Each row is one of 9 point defects in crystals that contain molybdenum, and the columns give its change in volume per atom and distance to the site's neighbours as calculated with PBE+D3(BJ) using the unnamed code.

| crystal | crystal structure | defect | change in volume (%) | mean distance to neighbours (Å) |
|---|---|---|---|---|
| W2MoS6 | Cm | V-doped, cell of 36 atoms | −1.2 | 2.349 |
| TaMoSe4 | P-6m2 | P-doped, cell of 24 atoms | −1.2 | 2.413 |
| WMo3Se4S4 | Cm | 16.7% V | −0.9 | 2.393 |
| TaMoS4 | P-6m2 | 6.25% Cl | −0.9 | 2.481 |
| W2Mo2Se7S | Cm | 12.5% V | −0.7 | 2.470 |
| W3MoS8 | Imm2 | Fe-doped, cell of 48 atoms | −0.3 | 2.292 |
| NbW2MoS8 | Pmm2 | Br-doped, cell of 48 atoms | 0.3 | 2.584 |
| NbMoSe2S2 | P-6m2 | 12.5% Bi | 2.3 | 2.869 |
| TaMoTeS3 | P3m1 | Bi-doped, cell of 24 atoms | 4.7 | 2.694 |

Mean change in volume per atom: −0.6 % for the 5 crystals that contain tungsten, 1.2 % for all others. Where the distance to the site's neighbours is larger, the change in volume per atom is usually larger too. An exception is P-doped TaMoSe4: its distance to the site's neighbours is larger than that of Fe-doped W3MoS8 (2.413 Å against 2.292 Å), yet its change in volume per atom is smaller (−1.2 % against −0.3 %).